# Computed values of electron affinity, ionisation energy and band gap for films with (100) faces that contain oxygen

Calculations with HSE06 in the unnamed code gave the electron affinity, ionisation energy and band gap of 8 films with (100) faces that contain oxygen, which are collected in this table. Structural relaxation had been done beforehand with PBEsol.

```
crystal          crystal structure                     film  electron affinity (eV)  ionisation energy (eV)  band gap (eV)
Ba2Cu2O3(100)                    –  13 Å, Ba at the surface                    1.20                   4.474           3.27
BaCaCu2O3(100)                   –  13 Å, Ca at the surface                    1.99                   5.038           3.05
SiO2(100)                 P4_12_12                    5.0 Å                    2.24                   9.843           7.61
Sr2Ca2Bi2O(100)               Imm2                    9.6 Å                    2.56                   3.163           0.61
Na3VO4(100)                  I-42m                   12.5 Å                    2.58                   6.455           3.87
LiGeBO4(100)                   I-4                   11.3 Å                    3.11                   8.450           5.34
TaCrO4(100)                 Pmn2_1                    9.1 Å                    3.87                   6.654           2.79
NbAlO4(100)                   P2_1                    9.7 Å                    4.61                   8.605           4.00
```

No crystal in the table had a band gap above that of SiO2(100), which was 7.61 eV, or below that of Sr2Ca2Bi2O(100), which was 0.61 eV. Crystals with a larger band gap mostly had a higher ionisation energy as well. The tendency did not hold for Ba2Cu2O3(100) and TaCrO4(100). Ba2Cu2O3(100) had a band gap of 3.27 eV and an ionisation energy of 4.474 eV, while TaCrO4(100) had 2.79 eV and 6.654 eV, so the larger band gap came with the lower ionisation energy.